For 7 point defects in crystals that contain lead, the table gives the distance to the site's neighbours and change in volume per atom as calculated with PET-OMAD-S in UPET.

\begin{tabular}{lrrrr}
\hline
crystal & crystal structure & defect & mean distance to neighbours (Å) & change in volume (\%) \\
\hline
ZnPb & CsCl type & Cd-doped, cell of 32 atoms & 3.195 & 1.06 \\
CdPbTe2 & R-3m & Li-doped, cell of 28 atoms & 3.050 & -2.15 \\
In4Sn3Pb & I-42m & As-doped, cell of 32 atoms & 2.902 & -1.61 \\
PbS & rock salt & 6.25\% Mg & 2.739 & -1.86 \\
TaPbS2 & P6\_3/mmc & 25\% Nb & 2.462 & 0.07 \\
Ag5Pb2O6 & P-31m & Bi-doped, cell of 26 atoms & 2.319 & 0.78 \\
WPb2O5 & C2/m & 12.5\% Sb & 2.283 & -1.73 \\
\hline
\end{tabular}

- The values of distance to the site's neighbours and change in volume per atom in the table appear unrelated.
- In the table, the largest distance to the site's neighbours belongs to Cd-doped ZnPb (3.195 Å) and the smallest distance to the site's neighbours to WPb2O5 with 12.5% Sb (2.283 Å).
- Although the distance to the site's neighbours of Bi-doped Ag5Pb2O6 (2.319 Å) is close to that of WPb2O5 with 12.5% Sb (2.283 Å), their change in volume per atom differs clearly: 0.78 % against -1.73 %.